The table lists mean nearest-neighbour distance and birefringence for 8 crystals of space group R-3c that contain oxygen, calculated with r2SCAN+D3(BJ)-ATM in the unnamed code.

```
crystal	mean nearest-neighbour distance (Å)	birefringence, extraordinary less ordinary index
MgCO3	1.446	-0.177
ZnCO3	1.448	-0.226
CaCO3	1.499	-0.172
Al2O3	1.852	-0.009
YAlO3	1.955	-0.046
LuGaO3	1.996	-0.069
TaAgO3	2.075	-0.004
Y2O3	2.232	-0.053
```

The mean nearest-neighbour distance is largest for Y2O3 at 2.232 Å and smallest for MgCO3 at 1.446 Å. As a rule, the entries with larger mean nearest-neighbour distances also show higher birefringences. The trend breaks for LuGaO3 and Al2O3. Although the mean nearest-neighbour distance of LuGaO3 is larger, at 1.996 Å against 1.852 Å, its birefringence of -0.069 is lower than the -0.009 of Al2O3.